Defect formation energy and maximum shift of a host atom of point defects in crystals that contain niobium

Here are defect formation energy and maximum shift of a host atom for 12 point defects in crystals that contain niobium. Every value was calculated with PBE+D3(BJ), using VASP.

| crystal | crystal structure | defect | defect formation energy (eV) | max. shift of a host atom (Å) |
|---|---|---|---|---|
| NbSe2 | P6_3/mmc | Nb interstitial, cell of 37 atoms | -0.6 | 0.18 |
| Nb2ReMoS8 | Pmm2 | Mo-on-Nb antisite (site 1 of 2), cell of 24 atoms | 0.4 | 0.04 |
| NbMo2Se3S3 | P3m1 | Mo-on-Nb antisite, cell of 36 atoms | 0.4 | 0.04 |
| NbWS4 | Pmmn | W-on-Nb antisite, cell of 24 atoms | 0.6 | 0.04 |
| Nb3WSeS7 | P3m1 | W-on-Nb antisite (site 3 of 3), cell of 36 atoms | 0.7 | 0.05 |
| NbWTe2Se2 | P3m1 | Te-on-Se antisite (next to 3 Nb), cell of 24 atoms | 0.7 | 0.12 |
| NbWTe2S2 | P3m1 | W-on-Nb antisite, cell of 24 atoms | 0.9 | 0.09 |
| Nb2TeS3 | P3m1 | Te vacancy, cell of 23 atoms | 1.5 | 0.35 |
| NbSeS | P-3m1 | Se vacancy, cell of 23 atoms | 2.3 | 0.41 |
| NbMoSe2S2 | P3m1 | Se vacancy (next to 3 Nb), cell of 23 atoms | 2.3 | 0.31 |
| Nb4TeSe7 | P3m1 | Se vacancy (site 5 of 7), cell of 35 atoms | 2.8 | 0.66 |
| Nb2Mo2Te3Se5 | Pm | Mo vacancy (site 1 of 2), cell of 23 atoms | 3.7 | 0.32 |

Splitting the table, the 4 crystals that contain tungsten average 0.07 Å in maximum shift of a host atom, and the others 0.29 Å. Crystals with a larger maximum shift of a host atom mostly have a higher defect formation energy as well, though not in every case.

An exception shows up with the Nb interstitial in NbSe2, whose maximum shift of a host atom of 0.18 Å is larger than that of the W-on-Nb antisite in NbWS4 (0.04 Å). Its defect formation energy, -0.6 eV, is nonetheless lower than the 0.6 eV of the W-on-Nb antisite in NbWS4. The Se vacancy in NbSeS and the Mo vacancy in Nb2Mo2Te3Se5 break the pattern as well. The maximum shift of a host atom of the Se vacancy in NbSeS is larger, at 0.41 Å compared with 0.32 Å, but its defect formation energy (2.3 eV) is lower than that of the Mo vacancy in Nb2Mo2Te3Se5 (3.7 eV).